# Fermi velocity and density of states near the Fermi level across a set of crystals of space group I4/mmm

The table below lists the Fermi velocity and density of states near the Fermi level of 11 crystals of space group I4/mmm, which I calculated with PBE in GPAW. The geometries came from an earlier relaxation with r2SCAN. I took the mean atomic mass directly from the formula, as it did not come out of the calculations.

```
crystal  mean Fermi velocity (×10⁵ m/s)  DOS within 0.2 eV of the Fermi level (states/eV per atom)  mean atomic mass (u)
CsO2                                0.9                                                       2.17                  55.0
CsS2                                1.9                                                       1.49                  65.7
Zr2Zn                               3.2                                                       1.09                  82.6
IrRe3                               5.7                                                       0.75                 187.7
CsN2                                3.6                                                       0.66                  53.6
Zr2Ag                               4.0                                                       0.63                  96.8
Zr2Cu                               4.0                                                       0.61                  82.0
Zr2Au                               4.2                                                       0.53                 126.5
LaGe2                               6.6                                                       0.45                  94.7
TiAl3                               4.6                                                       0.43                  32.2
LaC2                                7.1                                                       0.35                  54.3
```

The Fermi velocity ranged from 0.9 ×10⁵ m/s for CsO2 up to 7.1 ×10⁵ m/s for LaC2. There was a general tendency for a higher Fermi velocity to go with a lower density of states near the Fermi level. One exception was IrRe3: its Fermi velocity was higher than that of Zr2Cu (5.7 ×10⁵ m/s against 4.0 ×10⁵ m/s), yet its density of states near the Fermi level was higher (0.75 states/eV per atom against 0.61 states/eV per atom). The 3 crystals that contain caesium had a mean Fermi velocity of 2.1 ×10⁵ m/s, against 4.9 ×10⁵ m/s for the rest.